# Table of volume per atom and band gap for a set of crystals that contain beryllium

The table below lists the volume per atom and band gap of 9 crystals that contain beryllium, as calculated with r2SCAN+rVV10 in VASP.

| crystal | volume per atom (Å³) | band gap (eV) |
|---|---|---|
| BeAu2SiC2 (P-6m2) | 13.4 | 0.000 |
| BeS (zinc blende) | 14.4 | 3.534 |
| BeS (P-3m1) | 15.8 | 4.007 |
| ZnBeS2 (P3m1) | 16.8 | 3.515 |
| BeSe (P-3m1) | 18.5 | 3.412 |
| BePbS2 (P3m1) | 22.4 | 0.882 |
| BeTe (zinc blende) | 22.5 | 2.294 |
| BeTe (P-3m1) | 23.7 | 2.228 |
| BeBr2 (Ibam) | 26.1 | 5.832 |

The largest band gap in the table belongs to BeBr2 (5.832 eV), the smallest to BeAu2SiC2 (0.000 eV). Within this set of crystals, the volume per atom gives no reliable indication of the band gap. Along BeS (P-3m1) 4.007 eV, BeSe 3.412 eV, BeTe (P-3m1) 2.228 eV, where a single element descends its group, each step brings a decrease in the band gap.